Below, 14 crystals of two elements are compared by their Young's modulus, elastic constant C44 and Fermi velocity, each calculated with LDA as implemented in GPAW.

<table>
<tr><th>crystal</th><th>Young's modulus (GPa)</th><th>C44 (GPa)</th><th>mean Fermi velocity (×10⁵ m/s)</th></tr>
<tr><td>Li3Cd (Fm-3m)</td><td>27.93</td><td>23.39</td><td>7.8</td></tr>
<tr><td>HfCo (CsCl type)</td><td>140.36</td><td>53.46</td><td>4.4</td></tr>
<tr><td>HfIr (P4/mmm)</td><td>189.00</td><td>73.14</td><td>5.3</td></tr>
<tr><td>GeC (rock salt)</td><td>307.39</td><td>143.76</td><td>6.9</td></tr>
<tr><td>ZrSi (rock salt)</td><td>135.08</td><td>22.98</td><td>4.6</td></tr>
<tr><td>HfN (rock salt)</td><td>447.93</td><td>128.08</td><td>11.1</td></tr>
<tr><td>WAs (I4_1md)</td><td>237.70</td><td>84.16</td><td>4.1</td></tr>
<tr><td>ScBi (rock salt)</td><td>92.04</td><td>21.89</td><td>6.5</td></tr>
<tr><td>TiN (rock salt)</td><td>522.20</td><td>176.47</td><td>7.4</td></tr>
<tr><td>NbGe (rock salt)</td><td>163.73</td><td>25.31</td><td>5.0</td></tr>
<tr><td>VFe (CsCl type)</td><td>150.72</td><td>75.30</td><td>2.6</td></tr>
<tr><td>TaW2 (I4/mmm)</td><td>350.69</td><td>126.37</td><td>8.7</td></tr>
<tr><td>MnFe2 (CdI2 type)</td><td>468.56</td><td>160.80</td><td>3.1</td></tr>
<tr><td>NiW3 (Cu3Au type)</td><td>252.47</td><td>167.19</td><td>5.7</td></tr>
</table>

The Fermi velocity spans from 2.6 ×10⁵ m/s for VFe up to 11.1 ×10⁵ m/s for HfN. Within this table, the Young's modulus and the Fermi velocity show no clear relation to each other.